For 10 point defects in crystals that contain niobium, the defect formation energy, maximum shift of a host atom and outward shift of the neighbours given below were calculated with PET-OMat-S using UPET.

```
crystal    crystal structure                                             defect  defect formation energy (eV)  max. shift of a host atom (Å)  mean outward shift of neighbours (Å)
TaNbO5                    Pm                Nb-on-Ta antisite, cell of 28 atoms                         1.194                           0.04                                  0.01
NbW2CN2                   C2                 W-on-Nb antisite, cell of 24 atoms                         1.462                           0.03                                 −0.03
TaNb2Ru9              P4/mmm         Ru vacancy (site 3 of 4), cell of 23 atoms                         2.160                           0.08                                 −0.03
Ta2NbN3               Pmc2_1  Nb-on-Ta antisite (3-fold site), cell of 24 atoms                         0.133                           0.03                                  0.03
ZrNbN2                 P-6m2                       Zr vacancy, cell of 35 atoms                         2.005                           0.07                                  0.06
Li2NbBiO6                 R3         Li vacancy (3-fold site), cell of 39 atoms                         4.907                           0.18                                  0.14
Hf3TiNbC5                R3m  Ti-on-Hf antisite (site 1 of 3), cell of 30 atoms                         0.453                           0.05                                 −0.04
TaNb2N3                P-62m                       Ta vacancy, cell of 35 atoms                         2.873                           0.13                                  0.11
TiNbCN                P4/mmm                       Nb vacancy, cell of 31 atoms                         3.792                           0.08                                  0.00
TiNbCo4                F-43m                Nb-on-Co antisite, cell of 24 atoms                         1.018                           0.12                                  0.05
```

The maximum shift of a host atom broadly follows the defect formation energy: crystals whose defect formation energy is higher mostly have a larger maximum shift of a host atom. Although the defect formation energy of the Zr vacancy in ZrNbN2 is higher than that of the Nb-on-Co antisite in TiNbCo4 (2.005 eV against 1.018 eV), its maximum shift of a host atom is smaller (0.07 Å against 0.12 Å). Each defect is neutral, and its energy assumes that atoms are exchanged with the pure elements.